For 6 crystals of space group Aem2, we calculated the bulk modulus and lattice parameter c. The calculations used PBEsol and were carried out in the unnamed code.

| crystal | bulk modulus (GPa) | c (Å) |
|---|---|---|
| CdCu2SnTe4 | 49 | 12.263 |
| CdCu2SiTe4 | 53 | 11.944 |
| AlGaAg2S4 | 69 | 10.856 |
| Hf3TaSiGe | 163 | 9.151 |
| VMoSi2Ge2 | 182 | 7.991 |
| Hf3TaSiC | 182 | 8.683 |

Crystals with a larger lattice parameter c tend to have a lower bulk modulus.